Calculated volume per atom and density for crystals that contain tin

I calculated the volume per atom and density of 13 crystals that contain tin with r2SCAN, using the unnamed plane-wave code, and collected the results in the following table.

| crystal | structure | volume per atom (Å³) | density (g/cm³) |
|---|---|---|---|
| CuAu5Sn6 | R-3 | 22.294 | 10.93 |
| Ni2AuSn | Pm-3m | 14.494 | 12.40 |
| Si3SnC4 | Cm | 11.783 | 4.42 |
| Ni3Sn | Pmmn | 12.533 | 9.76 |
| CuAg3Sn4 | P-3m1 | 21.956 | 8.15 |
| ThCoSn4 | Cmcm | 23.398 | 9.06 |
| PdPtSn8 | C222 | 24.052 | 8.64 |
| TiSiSn2O8 | P3m1 | 24.216 | 2.52 |
| BaSr3Zr2Sn2O12 | I4mm | 14.001 | 6.00 |
| YAgSn | P-62m | 23.586 | 7.40 |
| SnSeS | P4/mbm | 24.238 | 5.25 |
| Cd2SnO4 | spinel | 13.869 | 6.97 |
| SnSiO3 | P2/c | 13.329 | 4.85 |

At the top end, the volume per atom of SnSeS was 24.238 Å³. At the bottom end was Si3SnC4, with a volume per atom of 11.783 Å³. The volume per atom and the density did not appear to be related in any clear way.

The density was found by dividing the mean atomic mass by the volume per atom. With the mass in u and the volume in Å³, the result was multiplied by 1.6605 to give g/cm³. PdPtSn8 and TiSiSn2O8 had almost the same volume per atom (24.052 Å³ and 24.216 Å³), but their density differed clearly, at 8.64 g/cm³ and 2.52 g/cm³.